Data set: maximum shift of a host atom, outward shift of the neighbours and defect formation energy of point defects in crystals that contain indium

Included here are 11 point defects in crystals that contain indium, each with its maximum shift of a host atom, outward shift of the neighbours and defect formation energy. The calculations were carried out in VASP 6.6.1 at the PBEsol level.

```
crystal     crystal structure                                                      defect  max. shift of a host atom (Å)  mean outward shift of neighbours (Å)  defect formation energy (eV)
In2CdSe4                P-42m                         In-on-Cd antisite, cell of 28 atoms                          0.042                                 -0.02                         0.712
Al2In3As4P                R3m  P-on-As antisite (next to 1 Al and 3 In), cell of 30 atoms                          0.072                                 -0.06                        -0.153
InAg3                   P-3m1        Ag vacancy (next to 9 Ag and 3 In), cell of 35 atoms                          0.094                                 -0.03                         0.844
GaIn4As2P3                R3m            Ga-on-P antisite (site 2 of 3), cell of 30 atoms                          0.095                                  0.05                         2.084
Al6InP7                   R3m                  Al vacancy (site 3 of 6), cell of 41 atoms                          0.127                                 -0.11                         5.126
Al2GaInN4                  Pm                                In vacancy, cell of 31 atoms                          0.156                                  0.04                         5.855
Ga2InSbAs2               P3m1                         Sb-on-In antisite, cell of 24 atoms                          0.160                                  0.12                         1.755
Sc3GaIn3N7                R3m                  In vacancy (site 1 of 3), cell of 41 atoms                          0.181                                  0.14                         4.189
AlInO3                    R32                                Al vacancy, cell of 39 atoms                          0.269                                  0.23                        11.905
AlIn2P2N                 P3m1                           P-on-N antisite, cell of 24 atoms                          0.375                                  0.24                        -0.792
Al2InN3                P6_3mc                  Al vacancy (site 1 of 2), cell of 35 atoms                          0.389                                  0.35                         8.691
```

In most cases, the entries with a larger maximum shift of a host atom are also those with a larger outward shift of the neighbours. The Al vacancy in Al6InP7 and the In-on-Cd antisite in In2CdSe4 go against this tendency. The maximum shift of a host atom of the Al vacancy in Al6InP7 is larger (0.127 Å compared with 0.042 Å), but its outward shift of the neighbours, at -0.11 Å, is smaller than the -0.02 Å of the In-on-Cd antisite in In2CdSe4.

The defects are treated as neutral. Atoms added or removed are taken from or returned to the pure elements.